For 11 point defects in crystals that contain silicon, the outward shift of the neighbours, gap between filled and empty levels and maximum shift of a host atom were calculated with LDA, using VASP, and are listed below.

```
crystal    crystal structure                                                                           defect  mean outward shift of neighbours (Å)  gap between filled and empty levels (eV)  max. shift of a host atom (Å)
ZrBeSi                  Cmcm  Be-on-Si antisite, +0.75% biaxial strain in the (10-10) plane, cell of 24 atoms                                  -0.1                                     0.000                          0.073
WMo2Si6                 C222                                                     Mo vacancy, cell of 35 atoms                                  -0.1                                     0.000                          0.111
Co4Si3Ge                  R3                       Co vacancy (next to 6 Co, 2 Ge and 5 Si), cell of 31 atoms                                   0.0                                     0.000                          0.113
Si4SnC5                  R3m                                        C vacancy (site 1 of 5), cell of 39 atoms                                   0.0                                     0.112                          0.158
Si5GeN8                  I-4                                       Si vacancy (site 1 of 2), cell of 27 atoms                                   0.1                                     0.000                          0.188
TiSiN2O                 P2_1                                              Si-on-Ti antisite, cell of 30 atoms                                  -0.1                                     2.398                          0.239
Mg2SiGeN4               P2_1                                                     Ge vacancy, cell of 31 atoms                                   0.2                                     0.128                          0.292
SiGe                wurtzite                                                     Ge vacancy, cell of 35 atoms                                  -0.3                                     0.000                          0.312
SiO2                  C222_1                                        O vacancy (site 3 of 3), cell of 35 atoms                                  -0.3                                     5.260                          0.654
TaAlSi2O8              I-4m2                                       Si vacancy (site 2 of 2), cell of 23 atoms                                  -0.3                                     0.469                          1.304
YScSi2O7                  C2                                                     Si vacancy, cell of 32 atoms                                  -0.2                                     0.614                          1.375
```

As a tendency, the crystals with the larger maximum shifts of a host atom also have the larger gaps between filled and empty levels. The tendency does not hold for the Ge vacancy in SiGe compared with the C vacancy in Si4SnC5. Although the maximum shift of a host atom of the Ge vacancy in SiGe is larger, at 0.312 Å against 0.158 Å, its gap between filled and empty levels of 0.000 eV is smaller than the 0.112 eV of the C vacancy in Si4SnC5. Averaged over the 4 crystals that contain oxygen, the gap between filled and empty levels is 2.185 eV. For the remaining crystals it is 0.034 eV.